## Lead-doped crystals: distance to the site's neighbours and change in volume per atom from calculations

For 13 lead-doped crystals we calculated the distance to the site's neighbours and change in volume per atom with r2SCAN+D3(BJ) in the unnamed plane-wave code, and the table collects the results.

| crystal | crystal structure | defect | mean distance to neighbours (Å) | change in volume (%) |
|---|---|---|---|---|
| Ga2SnI6 | R3 | Pb-doped, cell of 36 atoms | 3.2673 | 0.4 |
| GeBiTe3 | P-31m | Pb-doped, cell of 30 atoms | 3.2149 | −1.3 |
| Bi3Te2S | P-3m1 | Pb-doped, cell of 36 atoms | 3.1935 | −0.2 |
| Bi2Sb2Te5S | Cm | Pb-doped, cell of 30 atoms | 3.1875 | 0.3 |
| In3Te4 | R-3m | Pb-doped, cell of 28 atoms | 3.1348 | 1.1 |
| Sb2Te2Se | R-3m | Pb-doped, cell of 35 atoms | 3.1074 | 0.0 |
| GaIn3Te2Se2 | P3m1 | Pb-doped, cell of 32 atoms | 2.9537 | 1.1 |
| Ga3InTeS3 | P3m1 | Pb-doped, cell of 32 atoms | 2.9388 | 2.0 |
| BiS2 | C2/m | Pb-doped, cell of 36 atoms | 2.9107 | −0.2 |
| InSe | R3m | Pb-doped, cell of 28 atoms | 2.8059 | 1.3 |
| Hf2SnSe3S3 | P3m1 | Pb-doped, cell of 36 atoms | 2.6732 | 0.8 |
| WS2 | P6_3/mmc | Pb-doped, cell of 24 atoms | 2.6014 | 4.9 |
| GeS2 | P4_2/nmc | Pb-doped, cell of 54 atoms | 2.4905 | 1.4 |

The distance to the site's neighbours spans from 2.4905 Å for Pb-doped GeS2 up to 3.2673 Å for Pb-doped Ga2SnI6. Roughly speaking, the crystals with the larger change in volume per atom are the ones with the smaller distance to the site's neighbours, though there are exceptions. One pair that breaks the pattern is Pb-doped In3Te4 and Pb-doped BiS2. The change in volume per atom of Pb-doped In3Te4 is 1.1 % and that of Pb-doped BiS2 is −0.2 %, yet the distance to the site's neighbours of Pb-doped In3Te4, 3.1348 Å, is larger than the 2.9107 Å of Pb-doped BiS2. If we split the table, the 7 crystals that contain tellurium average 3.1044 Å in distance to the site's neighbours, and the others average 2.7915 Å.